Computed density, density of states near the Fermi level and lattice parameter a of crystals of space group F-43m that contain lead

For 7 crystals of space group F-43m that contain lead, the density, density of states near the Fermi level and lattice parameter a were calculated with r2SCAN, using GPAW, and are given in the following table. Mean atomic masses are included for reference. They are fixed by the formula and are not calculated quantities.

```
crystal  density (g/cm³)  DOS within 0.2 eV of the Fermi level (states/eV per atom)  mean atomic mass (u)  a (Å)
Na2CdPb             6.09                                                      0.111                    91  7.360
Mg2CdPb             6.27                                                      0.368                    92  7.308
Li2CdPb             6.71                                                      0.109                    83  6.913
Li2CuPb             7.21                                                      0.256                    71  6.401
Li2AgPb             7.28                                                      0.262                    82  6.696
CdAg2Pb            10.29                                                      0.336                   134  7.017
Fe2CoPb            11.01                                                      0.820                    94  6.109
```

With respect to the density, the extremes are Fe2CoPb at 11.01 g/cm³ and Na2CdPb at 6.09 g/cm³. A higher density goes, as a rule, with a smaller lattice parameter a. Of CdAg2Pb and Li2CuPb, it is CdAg2Pb that has the higher density (10.29 g/cm³, against 7.21 g/cm³ for Li2CuPb). Its lattice parameter a, however, is larger: 7.017 Å against 6.401 Å.